Films that contain selenium compared by ionisation energy, electron affinity and band gap

All values in the table are calculated. They cover the ionisation energy, electron affinity and band gap of 13 films that contain selenium and come from r2SCAN runs in the unnamed plane-wave code. Relaxation of the structures had been done with PBEsol ahead of these runs.

```json
[
  {"crystal": "Zn4Se3S(11-20)", "crystal structure": "R3m", "film": "7.9 Å", "ionisation energy (eV)": 6.05, "electron affinity (eV)": 3.45, "band gap (eV)": 2.60},
  {"crystal": "ZnBe2CdTe3Se(010)", "crystal structure": "Cm", "film": "8.2 Å", "ionisation energy (eV)": 5.76, "electron affinity (eV)": 3.21, "band gap (eV)": 2.55},
  {"crystal": "CdSe(10-10)", "crystal structure": "wurtzite", "film": "7.4 Å", "ionisation energy (eV)": 5.92, "electron affinity (eV)": 4.17, "band gap (eV)": 1.75},
  {"crystal": "Bi2SeO2(100)", "crystal structure": "I4/mmm", "film": "7.7 Å", "ionisation energy (eV)": 4.99, "electron affinity (eV)": 3.27, "band gap (eV)": 1.72},
  {"crystal": "Pb3TeSeS(11-20)", "crystal structure": "P3m1", "film": "8.7 Å", "ionisation energy (eV)": 4.90, "electron affinity (eV)": 3.52, "band gap (eV)": 1.38},
  {"crystal": "PbSe(110)", "crystal structure": "rock salt", "film": "8.7 Å", "ionisation energy (eV)": 4.90, "electron affinity (eV)": 3.53, "band gap (eV)": 1.36},
  {"crystal": "HfSe2(001)", "crystal structure": "P2_1/c", "film": "9.7 Å", "ionisation energy (eV)": 5.48, "electron affinity (eV)": 4.23, "band gap (eV)": 1.25},
  {"crystal": "Sn2Pb3Te4Se(100)", "crystal structure": "I4mm", "film": "4.5 Å", "ionisation energy (eV)": 4.72, "electron affinity (eV)": 3.55, "band gap (eV)": 1.17},
  {"crystal": "ZnHgSeS(11-20)", "crystal structure": "R3m", "film": "16.3 Å", "ionisation energy (eV)": 5.86, "electron affinity (eV)": 4.70, "band gap (eV)": 1.16},
  {"crystal": "GaCuSe2(110)", "crystal structure": "I-42d", "film": "5.9 Å", "ionisation energy (eV)": 5.48, "electron affinity (eV)": 4.71, "band gap (eV)": 0.77},
  {"crystal": "ZrSe2(100)", "crystal structure": "P2_1/c", "film": "19.2 Å", "ionisation energy (eV)": 5.81, "electron affinity (eV)": 5.28, "band gap (eV)": 0.53},
  {"crystal": "InCuSe2(11-20)", "crystal structure": "R3m", "film": "6.1 Å", "ionisation energy (eV)": 4.95, "electron affinity (eV)": 4.52, "band gap (eV)": 0.42},
  {"crystal": "TaInSe2S2(001)", "crystal structure": "P2_1/c", "film": "12.7 Å", "ionisation energy (eV)": 6.05, "electron affinity (eV)": 5.67, "band gap (eV)": 0.38}
]
```

At the top end, Zn4Se3S(11-20) reaches a band gap of 2.60 eV, and at the bottom end TaInSe2S2(001) has 0.38 eV. In most cases a crystal with a larger band gap has a smaller electron affinity. The tendency does not hold for CdSe(10-10) against Pb3TeSeS(11-20): the band gap is larger for CdSe(10-10) (1.75 eV against 1.38 eV), whereas its electron affinity is larger (4.17 eV against 3.52 eV). The tendency also fails for GaCuSe2(110) and InCuSe2(11-20), where GaCuSe2(110) has the larger band gap, at 0.77 eV against 0.42 eV, while its electron affinity of 4.71 eV is larger than the 4.52 eV of InCuSe2(11-20). Although their band gaps are close, at 1.17 eV for Sn2Pb3Te4Se(100) and 1.16 eV for ZnHgSeS(11-20), the electron affinities differ clearly: 3.55 eV against 4.70 eV.